# Films with (010) faces: mean nearest-neighbour distance and surface energy

The values in the table are computed ones: the mean nearest-neighbour distance and surface energy of 17 films with (010) faces, from PET-OMat-S runs in UPET 0.3.1.

```
crystal           crystal structure    film  mean nearest-neighbour distance (Å)  surface energy (J/m²)
Ge2SnTe2Se(010)                  Cm   4.2 Å                               2.7378                    0.2
Sc2GeTe2Se2(010)               Imm2  11.4 Å                               2.6951                    0.1
Y2AlRe2Sb(010)                 Amm2   6.3 Å                               2.6872                    1.7
ZrTiSi4(010)                   Amm2   7.2 Å                               2.5065                    1.8
Ta2Mo2AsP3(010)                  Cm   5.0 Å                               2.4408                    2.3
CoNiRu(010)                  P2_1/m   6.4 Å                               2.4315                    2.5
AlGa2As2P(010)                 Imm2   6.0 Å                               2.4177                    0.6
NiGe(010)                      Pnma   3.4 Å                               2.3540                    1.1
CoAgAs4(010)                 P2_1/c   9.0 Å                               2.3512                    0.5
ZnSiAsP(010)                     Cc   7.7 Å                               2.3169                    0.7
Ni2SiGe(010)                 Pmc2_1  16.8 Å                               2.3101                    1.8
Si3Ge4Sn2C(010)                  Cm   7.8 Å                               2.2716                    0.6
HfTaNbC3(010)                  Imm2   9.0 Å                               2.1921                    1.3
ScInN2(010)                  Pmc2_1  18.3 Å                               2.1074                    1.3
ZrHfO4(010)                    Cmmm   6.9 Å                               2.0053                    0.7
MgGeN2(010)                  Pna2_1  16.6 Å                               1.9073                    1.6
Si2N2O(010)                  Cmc2_1  11.0 Å                               1.6595                    2.1
```

We looked for a trend between the mean nearest-neighbour distance and the surface energy here and found none worth stating. With nearly equal mean nearest-neighbour distance (2.6951 Å and 2.6872 Å), Sc2GeTe2Se2(010) and Y2AlRe2Sb(010) still end up with quite different values of the surface energy, 0.1 J/m² and 1.7 J/m².